## Crystals of space group P4/mmm, calculated elastic constant C11, elastic constant C12 and elastic constant C33

15 crystals of space group P4/mmm. Columns: elastic constant C11, elastic constant C12 and elastic constant C33. Values calculated with MACE-MPA-0, run in MACE. The mean atomic mass column comes from the formula, not from the calculations.

| crystal | C11 (GPa) | C12 (GPa) | mean atomic mass (u) | C33 (GPa) |
|---|---|---|---|---|
| Al3Co | 173.48 | 64.29 | 34.97 | 103.67 |
| Ni3PdSi8 | 198.97 | 116.99 | 42.26 | 213.52 |
| Mn6Zn2BN | 257.39 | 70.83 | 48.52 | 262.60 |
| Zn2AlNi3 | 200.37 | 96.57 | 55.64 | 140.47 |
| Zr2PC | 290.66 | 129.28 | 56.36 | 369.05 |
| MnCo3 | 164.00 | 160.58 | 57.93 | 199.37 |
| La2AlBiO6 | 249.85 | 154.54 | 60.98 | 278.93 |
| InNi6As | 232.11 | 141.07 | 67.74 | 244.90 |
| Cs2LaTa2O8 | 167.55 | 2.68 | 68.82 | 69.87 |
| Ru2Pb2O5 | 240.57 | 131.64 | 77.39 | 149.42 |
| Ba3ZnP2Te | 62.30 | 33.46 | 95.27 | 68.01 |
| Zn2NiAu | 174.40 | 96.57 | 96.61 | 149.96 |
| NbAg | 227.80 | 98.89 | 100.39 | 185.07 |
| Hf2VCo | 199.43 | 81.51 | 116.71 | 221.64 |
| CuPdIr4 | 302.51 | 248.35 | 156.47 | 212.61 |

The highest elastic constant C11 belongs to CuPdIr4 (302.51 GPa) and the lowest to Ba3ZnP2Te (62.30 GPa). Crystals with a higher elastic constant C33 mostly have a higher elastic constant C11 as well. Ni3PdSi8 vs Ru2Pb2O5: the elastic constant C33 of Ni3PdSi8 is higher (213.52 GPa vs 149.42 GPa), its elastic constant C11 lower (198.97 GPa vs 240.57 GPa). Contrary to the trend. Another exception: the elastic constant C33 of MnCo3 is higher than that of Zn2AlNi3 (199.37 GPa vs. 140.47 GPa), yet the elastic constant C11 of MnCo3 is lower (164.00 GPa vs. 200.37 GPa). Ni3PdSi8 and CuPdIr4: nearly equal elastic constant C33 (213.52 GPa, 212.61 GPa), clearly different elastic constant C11 (198.97 GPa, 302.51 GPa).